Crystals of space group R-3m, calculated density and volume per atom

Table lists 12 crystals of space group R-3m with density and volume per atom, calculated with PET-OMat-S in UPET. The mean atomic mass needs no calculation and is given from the formula.

```
crystal,mean atomic mass (u),density (g/cm³),volume per atom (Å³)
MgSi2,27,2.3,19.44
ZrVH4,24,5.2,7.82
TiVC2,31,5.3,9.56
AlCd,70,5.8,19.98
DyAgS2,84,6.4,21.56
HgPb3S4,119,7.7,25.63
Ti2Fe4PbC,67,8.6,12.97
TiMo4,86,8.8,16.28
BaPb3,190,9.0,34.84
Ta8NiC4S8,86,9.4,15.26
Hg2TeSe,152,9.4,26.81
Cu3Au,97,11.7,13.71
```

Where the mean atomic mass is higher, the volume per atom is mostly larger too. Cu3Au and AlCd go against the trend. Mean atomic mass: 97 u and 70 u. Volume per atom: 13.71 Å³ and 19.98 Å³, so the volume per atom of Cu3Au is smaller.